This entry collects outward shift of the neighbours, defect formation energy and maximum shift of a host atom of 17 point defects in crystals that contain nitrogen, each obtained with PET-OMat-S in UPET.

```
crystal     crystal structure                                                                 defect  mean outward shift of neighbours (Å)  defect formation energy (eV)  max. shift of a host atom (Å)
AlIn3N4                   R3m                      Al-on-In antisite (site 3 of 3), cell of 32 atoms                                -0.202                         -2.75                            0.2
TaNbVN3                  P3m1                                     Nb-on-V antisite, cell of 24 atoms                                 0.045                          0.00                            0.0
Hf5Nb3N8                 P2/m                      Nb-on-Hf antisite (site 2 of 3), cell of 32 atoms                                 0.043                          1.53                            0.2
Hf4C3N                  Pm-3m                                            C vacancy, cell of 31 atoms                                 0.081                          1.79                            0.1
Ge3N4                  P6_3/m                              N vacancy (site 1 of 2), cell of 41 atoms                                -0.077                          2.13                            0.1
Zr2HfN3                  P2/m                                           Hf vacancy, cell of 23 atoms                                 0.124                          2.57                            0.1
GaN                  wurtzite  N vacancy, +4.5% biaxial strain in the (0001) plane, cell of 35 atoms                                 0.005                          2.75                            0.1
HfTi2CN2                 Imm2                              N vacancy (site 2 of 2), cell of 29 atoms                                 0.072                          2.76                            0.1
GaInAsN                  P3m1                                           Ga vacancy, cell of 35 atoms                                 0.108                          2.87                            0.4
AlGa2N3                  Imm2                    N vacancy (next to 2 Al and 2 Ga), cell of 29 atoms                                -0.017                          3.55                            0.1
Sc3InN4                  Pmmm                              N vacancy (site 1 of 3), cell of 31 atoms                                 0.069                          3.97                            0.1
ScInN2                 Pmc2_1                                           In vacancy, cell of 31 atoms                                 0.156                          6.33                            0.2
Ga3NO3                   R-3m                             Ga vacancy (next to 6 O), cell of 27 atoms                                 0.175                          7.08                            0.2
Al2InN3                  P3m1                             Al vacancy (site 4 of 4), cell of 35 atoms                                 0.346                          8.38                            0.4
Si2GeN4                  Imma                             Si vacancy (6-fold site), cell of 27 atoms                                 0.186                          8.46                            0.2
ScAl3In2N6               P31m                                           Al vacancy, cell of 35 atoms                                 0.339                          8.53                            0.4
Sc3AlIn2N6               P31m                                           Sc vacancy, cell of 35 atoms                                 0.182                          9.81                            0.3
```

Among these crystals, the largest outward shift of the neighbours belongs to the Al vacancy in Al2InN3 and the smallest outward shift of the neighbours to the Al-on-In antisite in AlIn3N4. Where the outward shift of the neighbours is larger, the defect formation energy is mostly higher too.

Compare the C vacancy in Hf4C3N with the N vacancy in AlGa2N3: the outward shift of the neighbours is 0.081 Å against -0.017 Å, while the defect formation energy is 1.79 eV against 3.55 eV, so the defect formation energy of the C vacancy in Hf4C3N is lower despite its larger outward shift of the neighbours. The Hf vacancy in Zr2HfN3 is also an exception: its outward shift of the neighbours of 0.124 Å is larger than the 0.069 Å of the N vacancy in Sc3InN4, yet its defect formation energy of 2.57 eV is lower than that of the N vacancy in Sc3InN4 (3.97 eV).